The following table gathers 7 sheets that contain oxygen. For each of them, the band gap and electron affinity were obtained by calculation with r2SCAN in VASP 6.6.1. The structures used here are not relaxed with the present method but had been relaxed earlier with r2SCAN+rVV10.

```
crystal          form  band gap (eV)  electron affinity (eV)
CrClO        3 layers            1.5                   4.937
Hg2MoO4      2 layers            2.3                   4.740
TiGeO3   single layer            2.0                   4.092
Tl2O     single layer            1.2                   3.835
SnO          3 layers            0.6                   3.812
CdH2O2   single layer            2.9                   1.754
NiH2O2       3 layers            2.0                   0.786
```

If one sorts the table by electron affinity, the band gap shows no clear pattern along the list. The largest band gap in the table belongs to CdH2O2 (2.9 eV), the smallest to SnO (0.6 eV).